The table below lists the formation energy and maximum atomic spin moment of 16 crystals of four elements, all calculated with PBE+U in VASP.

| crystal | structure | formation energy (eV/atom) | max. spin moment of an atom (μB) |
|---|---|---|---|
| NaTi2Cr6O13 | R-3 | −2.56 | 3.10 |
| NaV4Mn3O12 | P-1 | −2.31 | 4.47 |
| V2Al2Bi2O9 | Pbam | −2.55 | 1.85 |
| Li2MgV3O8 | P31c | −2.58 | 1.03 |
| RbCoAsO4 | Pna2_1 | −1.82 | 2.70 |
| Gd3MnGaS7 | P6_3 | −1.82 | 6.87 |
| Sr2CoTeO6 | P2_1/c | −2.34 | 2.71 |
| Rb4BaV5O15 | C2/m | −2.27 | 0.76 |
| K2Nb4V2O13 | C2/m | −2.81 | 2.52 |
| NbCrBi3O9 | P2_1 | −2.10 | 2.18 |
| NaLiNi2O4 | Imma | −1.41 | 1.68 |
| GdCo2SiC | Cmcm | −0.55 | 6.88 |
| YV4Au3O12 | Im-3 | −2.02 | 1.84 |
| Sr2Co2SnO7 | P-42_1m | −2.16 | 2.94 |
| RbNaNiO2 | C2/m | −1.23 | 1.60 |
| Ba3Nb2NiO9 | P-3m1 | −3.05 | 1.80 |

A quick scan shows that the formation energy ranges from −3.05 eV/atom for Ba3Nb2NiO9 up to −0.55 eV/atom for GdCo2SiC. Within this table, knowing the maximum atomic spin moment of a crystal does not help to predict its formation energy in any clear way. Compare Gd3MnGaS7 and GdCo2SiC: their maximum atomic spin moment is nearly the same (6.87 μB and 6.88 μB), but their formation energy differs clearly (−1.82 eV/atom and −0.55 eV/atom).